# Crystals of space group P-3m1 compared by minimum direct gaps

Listed are 13 crystals of space group P-3m1 together with their minimum direct gaps. The values were calculated in VASP with HSE03. The crystal structures had been relaxed with PBE before these calculations were performed. The mean atomic mass is included for reference. It is derived from the composition, not calculated.

```
crystal,mean atomic mass (u),minimum direct gap (eV)
SrMg2SnH8,21.92,2.6
Rb2SnF6,44.85,7.1
RbAgBr2,88.29,3.4
Y2O3,45.16,5.6
Rb2HfF6,51.49,8.9
KTlBr2,100.82,3.9
AlInCu2O4,41.61,2.9
Sc2InN3,41.13,3.1
GaInCu2O4,46.95,2.5
KAuBr2,98.97,2.0
RbAgI2,111.78,3.2
RbAgCl2,66.06,3.9
Y2SO2,48.37,4.2
```

Of all entries, the minimum direct gap is largest for Rb2HfF6 and smallest for KAuBr2, the values being 8.9 eV and 2.0 eV respectively. The values of the minimum direct gap and of the mean atomic mass appear largely unrelated in the present selection. A mean minimum direct gap of 5.3 eV is found for the 5 entries that contain rubidium, compared with 3.4 eV for the rest of the table. Going down the group in the series RbAgCl2 3.9 eV, RbAgBr2 3.4 eV, RbAgI2 3.2 eV, the minimum direct gap falls at each step.